**Calculated linear thermal expansion coefficient at 300 K and transverse speed of sound for crystals that contain boron**

The values of linear thermal expansion coefficient at 300 K and transverse speed of sound shown here for 16 crystals that contain boron come from PBEsol calculations carried out in VASP. The mean atomic mass was worked out from the formula of each crystal, not from the calculations.

\begin{tabular}{lrrrr}
\hline
crystal & structure & linear thermal expansion at 300 K (×10⁻⁶/K) & transverse speed of sound (km/s) & mean atomic mass (u) \\
\hline
MgB2 & P6/mmm & 8.23 & 6.8 & 15.31 \\
Ti3PbB & Pm-3m & 8.19 & 3.3 & 72.32 \\
ScB2C2 & P4/mbm & 6.48 & 5.9 & 18.12 \\
V2MoB6 & R-3m & 6.35 & 6.0 & 29.19 \\
ZrV2B6 & R-3m & 5.76 & 6.4 & 28.66 \\
In3BSb4 & P-43m & 5.70 & 2.0 & 105.29 \\
CoW2B2 & Immm & 5.33 & 3.9 & 89.65 \\
MoB & I4\_1/amd & 5.30 & 5.0 & 53.38 \\
LuZr2B6 & R-3m & 5.03 & 5.5 & 46.92 \\
InBP2 & R3m & 5.03 & 3.1 & 46.89 \\
ScHf3B8 & P6/mmm & 4.84 & 5.2 & 55.58 \\
ZrB2 & P6/mmm & 4.67 & 6.3 & 37.61 \\
Zr2HfB6 & R-3m & 4.66 & 5.6 & 47.31 \\
GaBPN & P3m1 & 3.74 & 5.2 & 31.38 \\
B2PN & Cm & 3.42 & 7.9 & 16.65 \\
B3PN2 & Imm2 & 2.73 & 8.7 & 15.24 \\
\hline
\end{tabular}

On the whole, crystals with a higher mean atomic mass have a lower transverse speed of sound, though the trend is not strict. Comparing ScHf3B8 and InBP2 shows an exception. The mean atomic mass is higher for ScHf3B8 (55.58 u) than for InBP2 (46.89 u). The transverse speed of sound, however, is higher for ScHf3B8 (5.2 km/s) than for InBP2 (3.1 km/s).